Table of crystals with the antifluorite structure with computed density and lattice parameter a

We computed density and lattice parameter a with PBE in VASP 6.6.1 for 9 crystals with the antifluorite structure, and the table gives the results. The mean atomic mass in the table is not a calculated result: it follows directly from the chemical formula.

| crystal | density (g/cm³) | a (Å) | mean atomic mass (u) |
|---|---|---|---|
| Rb2Mn | 2.0 | 9.14 | 75.3 |
| Li2As | 2.6 | 6.06 | 29.6 |
| H2Se | 4.6 | 4.90 | 27.0 |
| Sn2S | 5.3 | 6.96 | 89.8 |
| Y2Te | 5.5 | 7.18 | 101.8 |
| Cd2P | 6.0 | 6.56 | 85.3 |
| Mn2Ni | 6.1 | 5.68 | 56.2 |
| Ag2Sn | 7.9 | 6.55 | 111.5 |
| Ir2P | 15.8 | 5.59 | 138.5 |

Of all entries, Ir2P has the highest density, at 15.8 g/cm³, and Rb2Mn the lowest, at 2.0 g/cm³. On the whole, the density follows the mean atomic mass: a crystal with a higher mean atomic mass usually has a higher density. The tendency does not hold for Sn2S compared with Mn2Ni. Although the mean atomic mass of Sn2S is higher, at 89.8 u against 56.2 u, its density of 5.3 g/cm³ is lower than the 6.1 g/cm³ of Mn2Ni. Why is Sn2S less dense than Mn2Ni when its atoms are heavier? Each atom takes up more room (28.07 Å³ against 15.31 Å³), and that explains it. The same thing happens with Rb2Mn and H2Se. Here Rb2Mn has the higher mean atomic mass, 75.3 u against 27.0 u, yet its density is lower: 2.0 g/cm³ for Rb2Mn and 4.6 g/cm³ for H2Se. Rb2Mn is less dense than H2Se even though its atoms are heavier. The reason is that they take up more room, 63.61 Å³ per atom against 9.78 Å³.